Maximum lasting d-shell moment and Sommerfeld coefficient of crystals of space group Cmmm that contain tungsten

For 10 crystals of space group Cmmm that contain tungsten, the maximum lasting d-shell moment and Sommerfeld coefficient were obtained from PBEsol+DMFT calculations carried out in w2dynamics, and the results are compiled below. The crystal structures had been relaxed beforehand with r2SCAN. The calculations assume a paramagnet at 600 K.

```
crystal    max. lasting moment of a d shell (μB)  Sommerfeld coefficient γ (mJ/(K²·mol of atoms))
WMoSi2Ge2                                  0.000                                            0.212
RuW                                        0.016                                            1.170
WMo                                        0.028                                            1.253
TaWMo4                                     0.050                                            1.246
NbW                                        0.056                                            1.426
NbWSi2Ge2                                  0.091                                            0.641
TiW                                        0.227                                            4.019
VW                                         0.234                                            2.664
RuWO4                                      0.291                                            1.629
Sr4WMoO8                                   1.746                                            3.148
```

The largest Sommerfeld coefficient is found for TiW (4.019 mJ/(K²·mol of atoms)), the smallest for WMoSi2Ge2 (0.212 mJ/(K²·mol of atoms)). In most cases, the maximum lasting d-shell moment is larger where the Sommerfeld coefficient is larger. An exception is provided by WMo and NbWSi2Ge2: WMo has the larger Sommerfeld coefficient (1.253 mJ/(K²·mol of atoms) against 0.641 mJ/(K²·mol of atoms)), yet its maximum lasting d-shell moment is smaller (0.028 μB against 0.091 μB). It is not shown by such calculations that all of these crystals can be produced, and several are known only from theory.